Crystals that contain oxygen: computed effective hole mass, band gap and mean nearest-neighbour distance

The table below lists the effective hole mass, band gap and mean nearest-neighbour distance of 10 crystals that contain oxygen, all calculated with PBE in VASP.

```
crystal               hole mass (mₑ)  band gap (eV)  mean nearest-neighbour distance (Å)
CaCdC2O6 (R-3)                  2.15          3.373                               1.5123
ZrHfTiGeO8 (I-4)                2.15          3.133                               1.8816
GeO2 (P6_322)                   2.51          3.097                               1.7496
Al2Ga2SnO8 (C2/m)               2.93          2.498                               1.8892
Ta3SbN4O4 (Cm)                  1.14          2.068                               1.9607
Zr2TiSiO8 (Cmmm)                2.06          1.602                               1.9041
Hf2Si4SnPbO16 (Imm2)            1.90          1.342                               1.8502
SiPb2O4 (I4/mmm)                0.88          1.315                               2.0505
SiGeSn2O8 (P-1)                 1.51          1.249                               1.8742
Ag3PO4 (C2/c)                   1.61          0.457                               1.8266
```

On the whole, a larger effective hole mass goes with a larger band gap in this table. For Al2Ga2SnO8 and CaCdC2O6 the tendency does not hold. With 2.93 mₑ, the effective hole mass of Al2Ga2SnO8 is larger than the 2.15 mₑ of CaCdC2O6, yet its band gap, 2.498 eV, is smaller than 3.373 eV. With 2.93 mₑ, Al2Ga2SnO8 shows the largest effective hole mass of the set, whereas SiPb2O4, at 0.88 mₑ, shows the smallest effective hole mass.